Gap between filled and empty levels and maximum atomic spin moment of point defects in crystals that contain lanthanum

This table holds calculated gap between filled and empty levels and maximum atomic spin moment for 8 point defects in crystals that contain lanthanum. The method is mBJ, the program VASP 6.6.1. Before these calculations, all structures had been relaxed with r2SCAN.

\begin{tabular}{lrrrr}
\hline
crystal & crystal structure & defect & gap between filled and empty levels (eV) & max. spin moment of an atom (μB) \\
\hline
LaYTa2O8 & C2 & Cu interstitial, cell of 25 atoms & 0.6 & 0.12 \\
KLaTi2O6 & P4/mmm & Hf-doped, cell of 40 atoms & 0.0 & 0.12 \\
LaYP2O8 & I-4m2 & 25\% Ge & 0.0 & 0.17 \\
LaYNb2O8 & C2 & 25\% Zr & 0.2 & 0.43 \\
La2TaNbO8 & P2 & Ta interstitial, cell of 25 atoms & 0.3 & 0.54 \\
LaVO4 & I4\_1/amd & 12.5\% N & 2.6 & 0.59 \\
LaScSi2O7 & C2 & 7.14\% N & 3.7 & 0.59 \\
LaYH6O6 & P-6 & H vacancy (site 2 of 2), cell of 27 atoms & 3.9 & 0.77 \\
\hline
\end{tabular}

As a rule, where the gap between filled and empty levels is larger, the maximum atomic spin moment is larger too. Against this tendency, the Cu interstitial in LaYTa2O8 has a larger gap between filled and empty levels than LaYNb2O8 with 25% Zr (0.6 eV against 0.2 eV) and yet a smaller maximum atomic spin moment (0.12 μB against 0.43 μB).